This table reports calculated maximum shift of a host atom and density of states near the Fermi level for 11 nitrogen interstitials. The calculations were made with r2SCAN in VASP.

| crystal | crystal structure | defect | max. shift of a host atom (Å) | DOS within 0.4 eV of the Fermi level (states/eV per atom) |
|---|---|---|---|---|
| TiB2 | P6/mmm | N interstitial, cell of 25 atoms | 0.139 | 0.19 |
| Ta5Si3 | P6_3/mcm | N interstitial, cell of 33 atoms | 0.072 | 0.43 |
| Ga5Pd | I4/mcm | N interstitial, cell of 25 atoms | 0.502 | 0.23 |
| MoB2 | R-3m | N interstitial, cell of 25 atoms | 0.358 | 0.21 |
| NbC | rock salt | N interstitial, cell of 55 atoms | 0.272 | 0.34 |
| TiN | rock salt | N interstitial, cell of 33 atoms | 0.648 | 0.38 |
| HfTaN2 | P-6m2 | N interstitial, cell of 37 atoms | 0.297 | 0.29 |
| Zr3HfCN3 | R3m | N interstitial, cell of 33 atoms | 0.159 | 0.26 |
| HfTiMo2Si4 | Pm | N interstitial, cell of 33 atoms | 0.424 | 0.50 |
| PtRu | WC type | N interstitial, cell of 37 atoms | 0.390 | 1.23 |
| SrAl4 | I4/mmm | N interstitial, cell of 26 atoms | 0.321 | 0.23 |

The density of states near the Fermi level is highest for the N interstitial in PtRu and lowest for the N interstitial in TiB2, with values of 1.23 states/eV per atom and 0.19 states/eV per atom. The density of states near the Fermi level does not follow the maximum shift of a host atom in any evident way here.